Calculations with PBEsol in VASP gave the density and mean nearest-neighbour distance of 8 crystals of space group R3m, which the table reports. The column of mean atomic mass is derived from the formula alone.

```
crystal,density (g/cm³),mean nearest-neighbour distance (Å),mean atomic mass (u)
Mg2PI,2.89,2.544,51.62
KS3I,3.01,2.553,52.44
Al4SbAsP2,3.29,2.421,45.82
Al3B2Sb2As3,4.49,2.351,57.09
Si4Ge7Sn3,4.78,2.456,69.78
LiInTe2,4.91,2.703,94.24
Hg5Te4Se,7.90,2.772,159.23
HfSnCO,8.15,2.214,81.30
```

The mean atomic mass and the density tend to rise together: where the mean atomic mass is higher, the density is mostly higher as well. The tendency does not hold for Mg2PI compared with Al4SbAsP2. Although the mean atomic mass of Mg2PI is higher, at 51.62 u against 45.82 u, its density of 2.89 g/cm³ is lower than the 3.29 g/cm³ of Al4SbAsP2. Density equals mean atomic mass over volume per atom. For Mg2PI the volume per atom is 29.665 Å³, for Al4SbAsP2 it is 23.100 Å³. The extra room taken by the atoms of Mg2PI makes it less dense than Al4SbAsP2 despite their greater mass. The density ranges from 2.89 g/cm³ for Mg2PI to 8.15 g/cm³ for HfSnCO.